**Computed gap between filled and empty levels and distance to the site's neighbours for a set of point defects in crystals that contain oxygen**

For 15 point defects in crystals that contain oxygen, the gap between filled and empty levels and distance to the site's neighbours were calculated with PBEsol using VASP, and the results are given below.

\begin{tabular}{lrrrr}
\hline
crystal & crystal structure & defect & gap between filled and empty levels (eV) & mean distance to neighbours (Å) \\
\hline
BaAl2Si2O8 & P-3 & Ge-doped, cell of 39 atoms & 4.72 & 1.75 \\
LuH3O3 & P6\_3 & La-doped, cell of 28 atoms & 3.72 & 2.64 \\
CdSO4 & Pmn2\_1 & P-doped, cell of 24 atoms & 1.00 & 2.11 \\
ScBO3 & R-3c & Si-doped, cell of 40 atoms & 0.71 & 1.65 \\
Li2TaPO6 & R3 & Ru-doped, cell of 40 atoms & 0.48 & 1.90 \\
TiSiO4 & P2/c & 12.5\% N & 0.41 & 1.89 \\
MgZnO2 & P-4m2 & Ag-doped, cell of 32 atoms & 0.14 & 2.18 \\
Mg2TiO4 & Imma & N-doped, cell of 28 atoms & 0.06 & 2.07 \\
MgZn4Cd3O8 & P3m1 & 12.5\% Ni & 0.00 & 1.95 \\
ZrTiO4 & C2/m & Sb-doped, cell of 36 atoms & 0.00 & 2.01 \\
SiGeO4 & P-42\_1m & Al-doped, cell of 24 atoms & 0.00 & 1.88 \\
Li2TaSbO6 & R3 & Ti-doped, cell of 40 atoms & 0.00 & 1.97 \\
CdSnO3 & Pnma & Ga-doped, cell of 40 atoms & 0.00 & 2.47 \\
HfO2 & P4\_2/nmc & 12.5\% N, −2\% biaxial strain in the (001) plane & 0.00 & 2.11 \\
Zr3HfO8 & P-4m2 & 16.7\% Y & 0.00 & 2.25 \\
\hline
\end{tabular}

In this table, the distance to the site's neighbours does not follow the gap between filled and empty levels in any clear way.